### Distance to the site's neighbours, change in volume per atom and substitution energy across a set of antimony-doped crystals

The table lists 12 antimony-doped crystals together with their distance to the site's neighbours, change in volume per atom and substitution energy, as calculated with PET-OMat-S in UPET.

```
crystal	crystal structure	defect	mean distance to neighbours (Å)	change in volume (%)	substitution energy (eV)
Cu2ZnSnSe4	I-42m	Sb-doped, cell of 32 atoms	2.6220	1.2	1.28
Si5Ge3	P-43m	Sb-doped, cell of 64 atoms	2.5987	1.0	0.74
ZrRuP	P-62m	Sb-doped, cell of 27 atoms	2.7966	2.9	2.29
MgPbSeS	R3m	Sb-doped, cell of 28 atoms	2.9290	2.5	2.31
Mg4ZnO5	R-3m	Sb-doped, cell of 40 atoms	2.3289	4.4	4.28
ZrSiS	P4/nmm	Sb-doped, cell of 24 atoms	2.7785	2.5	1.26
SiGe	Pnma	Sb-doped, cell of 32 atoms	2.6258	1.6	0.68
Se	P3_121	Sb-doped, −0.8% biaxial strain in the (0001) plane, cell of 27 atoms	2.6995	0.6	0.07
TaNbC2	P-6m2	Sb-doped, cell of 36 atoms	2.4815	1.3	3.88
NaSnN	P6_3mc	Sb-doped, cell of 24 atoms	2.1624	0.4	0.64
Si2GeSnO8	Immm	Sb-doped, cell of 48 atoms	1.9809	-0.4	0.97
MgZn2O3	P3m1	Sb-doped, cell of 36 atoms	2.1836	3.4	5.49
```

The change in volume per atom ranges from -0.4 % for Sb-doped Si2GeSnO8 up to 4.4 % for Sb-doped Mg4ZnO5. Where the change in volume per atom is larger, the substitution energy is usually higher too.

The trend does not hold for Sb-doped ZrSiS compared with Sb-doped TaNbC2. With 2.5 % against 1.3 %, Sb-doped ZrSiS has the larger change in volume per atom, but its substitution energy of 1.26 eV is lower than that of Sb-doped TaNbC2, which is 3.88 eV. Likewise, Sb-doped SiGe has a larger change in volume per atom than Sb-doped Cu2ZnSnSe4 (1.6 % and 1.2 %), while its substitution energy is lower, with 0.68 eV for Sb-doped SiGe and 1.28 eV for Sb-doped Cu2ZnSnSe4. The mean change in volume per atom is 3.4 % among the 3 crystals that contain magnesium and 1.2 % among those that don't.

Defects are taken as neutral throughout, and atoms are exchanged with the pure elements when computing their energies.